Density, formation energy and volume per atom for a set of crystals of space group Cm

For each of 9 crystals of space group Cm, the table lists the density, formation energy and volume per atom. These are computed values, obtained with PBE as implemented in the unnamed plane-wave code.

```
crystal       density (g/cm³)  formation energy (eV/atom)  volume per atom (Å³)
K4Na2Al2As3P              2.6                      -0.576                 27.43
ScAlN2                    3.4                      -1.436                 12.34
Ti3VSi8                   4.1                      -0.492                 14.02
Si2Ge3Sn3                 4.5                       0.158                 28.93
ZnBe3Te2SeS               4.6                      -0.552                 20.68
SiGe3Sn2                  4.9                       0.060                 27.04
In6As5P                   5.2                      -0.239                 29.06
ZnCdSn2O4                 5.3                      -1.136                 18.64
Zn2CdO3                   5.9                      -1.247                 13.73
```

As a rule, the formation energy is higher where the volume per atom is larger, though the rule is not strict. Compare K4Na2Al2As3P with Ti3VSi8. The volume per atom of K4Na2Al2As3P is larger (27.43 Å³ against 14.02 Å³), while its formation energy is lower (-0.576 eV/atom against -0.492 eV/atom), contrary to the tendency.